Using PBEsol in VASP, we obtain the minimum direct gap and formation energy of 11 crystals that contain lutetium. The table below lists the results. The column for mean atomic mass comes from the formula alone and not from the calculations.

<table>
<tr><th>crystal</th><th>minimum direct gap (eV)</th><th>formation energy (eV/atom)</th><th>mean atomic mass (u)</th></tr>
<tr><td>LuSbO4 (I4_1/a)</td><td>2.21</td><td>-2.4205</td><td>60.12</td></tr>
<tr><td>LuAl2InO6 (Cm)</td><td>3.19</td><td>-2.8869</td><td>43.97</td></tr>
<tr><td>Lu2MgS4 (I-42d)</td><td>2.30</td><td>-1.8683</td><td>71.78</td></tr>
<tr><td>La5LuO9 (R3)</td><td>3.91</td><td>-3.5103</td><td>67.57</td></tr>
<tr><td>LaLu2AlO6 (I4/m)</td><td>2.28</td><td>-2.9796</td><td>61.18</td></tr>
<tr><td>LuVSe4 (I4_1/amd)</td><td>0.36</td><td>-0.8966</td><td>90.30</td></tr>
<tr><td>LuSiO (R-3m)</td><td>1.04</td><td>-2.2065</td><td>73.02</td></tr>
<tr><td>LuIn2BiO6 (P-3m1)</td><td>1.90</td><td>-2.0012</td><td>70.96</td></tr>
<tr><td>LuYCl6 (P-6)</td><td>3.88</td><td>-2.2874</td><td>59.57</td></tr>
<tr><td>LuYO3 (R32)</td><td>4.20</td><td>-3.6212</td><td>62.37</td></tr>
<tr><td>LuVS4 (I4_1/amd)</td><td>0.65</td><td>-1.1679</td><td>59.03</td></tr>
</table>

- LuVSe4 has the highest formation energy in the table, -0.8966 eV/atom, and LuYO3 has the lowest, -3.6212 eV/atom.
- The formation energy and the minimum direct gap largely run against each other: a higher formation energy usually comes with a smaller minimum direct gap.
- LuYCl6 and LaLu2AlO6 go against this tendency: LuYCl6 has the higher formation energy (-2.2874 eV/atom against -2.9796 eV/atom), yet its minimum direct gap is larger (3.88 eV against 2.28 eV).
- Splitting the table, we find a mean formation energy of -2.8037 eV/atom for the 7 crystals that contain oxygen and of -1.5551 eV/atom for the rest.